**Calculated density and mean nearest-neighbour distance of crystals of two elements**

Listed here are density and mean nearest-neighbour distance for 18 crystals of two elements. They were obtained from calculations with VASP at the PBEsol level. The mean atomic mass requires no calculation beyond the formula of each crystal.

```
crystal	structure	density (g/cm³)	mean nearest-neighbour distance (Å)	mean atomic mass (u)
VPt3	I4/mmm	18.35	2.7148	159.05
MnIr3	P6_3/mmc	19.62	2.6297	157.90
Tl4As3	R-3m	9.73	2.8754	148.90
CoPt	R-3m	16.16	2.6219	127.01
LuSe	rock salt	9.87	2.7746	126.97
SnTe	P6_3/mmc	5.24	3.0768	123.16
TaMo3	Pm-3n	12.03	2.6040	117.20
MoSn	P6_3mc	8.08	2.6315	107.33
Fe2Pt	CdI2 type	13.07	2.5868	102.26
Ga3Pt	Pm-3n	10.81	2.5680	101.06
TaN	WC type	15.19	2.2177	97.48
Lu2S3	R-3c	6.41	2.6280	89.22
Li2I3	R-3c	4.60	2.8248	78.92
V5Au	Cmmm	9.23	2.4863	75.28
Sn3N4	P6_3	5.90	2.0295	58.88
NbH	I4/mmm	7.93	1.9504	46.96
SiO2	P6_522	1.82	1.6113	20.03
NaC	I4_1/acd	1.65	1.9266	17.50
```

The mean atomic mass and the density broadly rise together: a higher mean atomic mass usually comes with a higher density. The tendency does not hold for Tl4As3 compared with TaN. With a higher mean atomic mass (148.90 u, against 97.48 u for TaN), Tl4As3 has a lower density, 9.73 g/cm³ against 15.19 g/cm³. The lower density of Tl4As3 compared with TaN comes from the volume per atom: 25.419 Å³ for Tl4As3, 10.653 Å³ for TaN. This more than offsets the heavier atoms of Tl4As3. Splitting the table by whether the crystals contain platinum gives mean densities of 14.60 g/cm³ for those 4 crystals and 8.38 g/cm³ for the others.